Using UPET 0.3.1 with PET-OMat-S, we computed the mean nearest-neighbour distance, Debye temperature, elastic constant C11 and bulk modulus of 15 crystals that contain boron, and the table reports the results.

| crystal | mean nearest-neighbour distance (Å) | elastic Debye temperature (K) | C11 (GPa) | bulk modulus (GPa) |
|---|---|---|---|---|
| In2BSb2As (P3m1) | 2.4798 | 217 | 70.9 | 48.24 |
| InBN2 (P-4m2) | 1.7933 | 627 | 350.8 | 198.54 |
| Al5B2N7 (R3m) | 1.7543 | 880 | 326.1 | 213.54 |
| AlBO3 (R-3c) | 1.4997 | 983 | 471.4 | 199.70 |
| InBO3 (R-3c) | 1.5499 | 545 | 298.7 | 149.06 |
| Al3BAs4 (P-43m) | 2.2837 | 426 | 123.9 | 76.15 |
| ScInB2O6 (R-3) | 1.5449 | 618 | 303.5 | 151.39 |
| GdCoAgB2 (I-4m2) | 2.1982 | 385 | 188.5 | 144.61 |
| WB2 (P6/mmm) | 1.9793 | 479 | 520.6 | 265.57 |
| GaBN2 (P3m1) | 1.6626 | 774 | 354.1 | 227.77 |
| HfTiB2 (P4/mmm) | 2.3422 | 361 | 248.8 | 177.98 |
| TiTa3B4 (Pm-3m) | 2.2894 | 490 | 496.2 | 226.57 |
| InBPN (P3m1) | 1.8261 | 471 | 223.5 | 121.78 |
| HfB (rock salt) | 2.4136 | 387 | 353.6 | 141.15 |
| Ce2Pt3Ru3B4 (P6/mmm) | 2.2922 | 365 | 295.6 | 205.84 |

In general, the bulk modulus is higher where the elastic constant C11 is higher, with some exceptions. HfB runs against this trend. Its elastic constant C11 is higher than that of Ce2Pt3Ru3B4 (353.6 GPa against 295.6 GPa), yet its bulk modulus is lower (141.15 GPa against 205.84 GPa). The elastic constant C11 ranges from 70.9 GPa for In2BSb2As to 520.6 GPa for WB2.